Calculations with GLLB-SC in GPAW gave the effective electron mass, minimum direct gap and effective hole mass listed here for 8 sheets that contain selenium. Structures used here come from an earlier relaxation with r2SCAN+D3(BJ).

```
crystal        form  electron mass (mₑ)  minimum direct gap (eV)  hole mass (mₑ)
GaSe       4 layers                 0.1                    2.125            3.16
InSe       2 layers                 0.2                    1.999            3.07
Ga4Se3S    2 layers                 0.3                    2.807            2.98
AlSe       2 layers                 0.4                    3.753            1.31
W2MoSeS5   2 layers                 0.4                    1.937            1.06
WTeSe      3 layers                 0.4                    0.806            0.80
SnSeS      3 layers                 0.4                    1.784            0.44
HfPtSe2S2  2 layers                 0.4                    1.040            0.38
```

Across the table, the effective hole mass tends to be larger in crystals whose minimum direct gap is larger. AlSe departs from this pattern relative to GaSe. Its minimum direct gap is larger, 3.753 eV against 2.125 eV, while its effective hole mass is smaller, 1.31 mₑ against 3.16 mₑ.